# Volume per atom and density of states near the Fermi level for crystals of space group R-3m

This table collects 15 crystals of space group R-3m together with their volume per atom and density of states near the Fermi level. The values come from calculations with PBE, run in VASP.

<table>
<tr><th>crystal</th><th>volume per atom (Å³)</th><th>DOS within 0.2 eV of the Fermi level (states/eV per atom)</th></tr>
<tr><td>Nb2Ni3Ag</td><td>14.27</td><td>1.40</td></tr>
<tr><td>TaNb4P5</td><td>16.27</td><td>0.70</td></tr>
<tr><td>Al2Tl2CoAu</td><td>21.66</td><td>0.57</td></tr>
<tr><td>Nb2AlC</td><td>14.91</td><td>0.56</td></tr>
<tr><td>In2SbAs</td><td>26.39</td><td>0.55</td></tr>
<tr><td>InTl</td><td>29.29</td><td>0.51</td></tr>
<tr><td>Sn5Bi</td><td>31.83</td><td>0.44</td></tr>
<tr><td>Zn6AlBi</td><td>18.65</td><td>0.36</td></tr>
<tr><td>Pt3Te4</td><td>24.64</td><td>0.33</td></tr>
<tr><td>NaSn2As2</td><td>26.80</td><td>0.33</td></tr>
<tr><td>CuAu4</td><td>16.91</td><td>0.29</td></tr>
<tr><td>Hf4VC5</td><td>11.82</td><td>0.29</td></tr>
<tr><td>AgAu4</td><td>17.89</td><td>0.28</td></tr>
<tr><td>Ti2NbAlRu4</td><td>14.72</td><td>0.18</td></tr>
<tr><td>ZnGeS2</td><td>18.41</td><td>0.06</td></tr>
</table>

For this set of crystals, there is no clear link between the volume per atom and the density of states near the Fermi level.